**Table of electron affinity, ionisation energy and band gap for films that contain oxygen**

This table collects electron affinity, ionisation energy and band gap for 8 films that contain oxygen, all obtained from optB88-vdW calculations in SIESTA 5.4.2. Structural relaxation was done separately, with PBEsol, prior to these calculations.

| crystal | crystal structure | film | electron affinity (eV) | ionisation energy (eV) | band gap (eV) |
|---|---|---|---|---|---|
| Y2O3(001) | P-42_1c | 8.8 Å | 1.444 | 4.08 | 2.64 |
| InAgO2(11-20) | R-3m | 9.9 Å | 4.801 | 5.31 | 0.51 |
| TlSn2SbO6(010) | Amm2 | 5.8 Å | 3.000 | 5.64 | 2.64 |
| TiMoN2O2(001) | C2/m | 12.6 Å | 5.193 | 6.49 | 1.29 |
| LiNbO3(0001) | R-3 | 4.7 Å | 2.773 | 6.79 | 4.02 |
| LaNbO4(001) | I4_1/a | 8.6 Å | 2.992 | 6.83 | 3.84 |
| SiGeO4(010) | Cmmm | 9.2 Å | 5.830 | 7.74 | 1.91 |
| GeSnO4(100) | P-42_1m | 4.6 Å | 5.959 | 8.28 | 2.32 |

The band gap and the electron affinity tend to move in opposite directions. Where the band gap is larger, the electron affinity is mostly smaller. The tendency does not hold for GeSnO4(100) and InAgO2(11-20). Although GeSnO4(100) has the larger band gap, 2.32 eV against 0.51 eV, its electron affinity of 5.959 eV is larger than the 4.801 eV of InAgO2(11-20). The extremes of band gap are 4.02 eV for LiNbO3(0001) and 0.51 eV for InAgO2(11-20).